# Calculated lattice parameter a, electron–phonon coupling constant and Fermi velocity for crystals with the Heusler structure

The lattice parameter a, electron–phonon coupling constant and Fermi velocity tabulated here were calculated for 10 crystals with the Heusler structure. The calculations used r2SCAN and were run in the unnamed code.

```
crystal  a (Å)  electron–phonon coupling λ  mean Fermi velocity (×10⁵ m/s)
TiTaMo2  6.375                        0.81                            5.00
TaNb2W   6.523                        0.71                            6.31
TiAlRu2  6.053                        0.52                            3.42
Al2CoAg  6.014                        0.51                            5.38
Ti2AlMo  6.334                        0.42                            3.31
MgScCu2  6.347                        0.38                            5.53
AlGaNi2  5.737                        0.36                            7.42
Al2CoCu  5.777                        0.36                            5.61
MgScAg2  6.711                        0.33                            5.62
Ti2NiMo  6.126                        0.13                            3.52
```

The largest electron–phonon coupling constant in the table belongs to TiTaMo2 (0.81). The smallest electron–phonon coupling constant belongs to Ti2NiMo (0.13). There is no evident trend linking the electron–phonon coupling constant to the lattice parameter a across these entries. The electron–phonon coupling constants of TiTaMo2 and MgScCu2, at 0.81 and 0.38, are well apart, even though their lattice parameters a are nearly equal at 6.375 Å and 6.347 Å.